Listed below are 7 crystals of four elements with their effective electron mass, effective hole mass and volume per atom, all calculated in VASP with PBE+D3(BJ).

```
crystal      structure  electron mass (mₑ)  hole mass (mₑ)  volume per atom (Å³)
Nb2PbBi2O9      I4/mmm                0.44            0.85                  13.6
W3MoSe2S6           Cm                0.56            0.69                  17.9
WMo3TeS7          P3m1                0.73            1.09                  18.1
AlGa2InS6           R3                0.11            0.64                  18.8
Zr2Sn2SeS7        P3m1                0.62            0.30                  22.7
AlGa4In3Se8       P3m1                0.10            0.21                  26.2
In4Te2SeS           Cm                0.08            0.13                  31.5
```

Crystals with a larger volume per atom tend to have a smaller effective hole mass, though not in every case. WMo3TeS7 runs against this: its volume per atom is larger than that of Nb2PbBi2O9 (18.1 Å³ against 13.6 Å³), yet its effective hole mass is larger (1.09 mₑ against 0.85 mₑ). Crystals that contain selenium, 4 in number, average 24.6 Å³ in volume per atom. The remaining ones average 16.8 Å³.